**Energy above the bulk, mean nearest-neighbour distance and electron affinity across sheets that contain chlorine**

The table below lists the energy above the bulk, mean nearest-neighbour distance and electron affinity of 19 sheets that contain chlorine, all calculated with PBE+D3(BJ) in GPAW.

| crystal | form | energy above the bulk (J/m²) | mean nearest-neighbour distance (Å) | electron affinity (eV) |
|---|---|---|---|---|
| In2NCl | single layer | 0.3 | 2.198 | 4.558 |
| BeCl2 | 3 layers | 0.2 | 2.251 | 1.753 |
| NbS2Cl2 | single layer | 0.3 | 2.329 | 4.002 |
| Re3S4Cl | single layer | 0.4 | 2.376 | 5.279 |
| AlAgCl4 | 2 layers | 0.2 | 2.388 | 3.408 |
| NiCl2 | single layer | 0.2 | 2.388 | 5.361 |
| Li2ReCl6 | 2 layers | 0.2 | 2.403 | 5.317 |
| CuTe2Cl | 3 layers | 0.5 | 2.435 | 4.457 |
| MgCl2 | 4 layers | 0.2 | 2.502 | 2.329 |
| ZnCdCl4 | 2 layers | 0.2 | 2.509 | 3.882 |
| CaMg2Cl6 | single layer | 0.2 | 2.531 | 2.659 |
| CaMgCl4 | 2 layers | 0.2 | 2.554 | 2.755 |
| BiClO | 2 layers | 0.4 | 2.571 | 4.788 |
| ZrCl2 | 3 layers | 0.3 | 2.590 | 3.123 |
| LiBiCl4 | single layer | 0.2 | 2.635 | 4.550 |
| YCl3 | 2 layers | 0.2 | 2.638 | 3.466 |
| CaCdCl4 | single layer | 0.2 | 2.673 | 3.906 |
| Bi2PICl2 | 2 layers | 0.3 | 2.745 | 4.001 |
| Bi4AsTe4Cl | 2 layers | 0.5 | 3.022 | 4.696 |

The mean nearest-neighbour distance does not follow the electron affinity in any recognisable pattern across this set. Bi4AsTe4Cl shows the largest mean nearest-neighbour distance in this set, 3.022 Å, and In2NCl the smallest, 2.198 Å.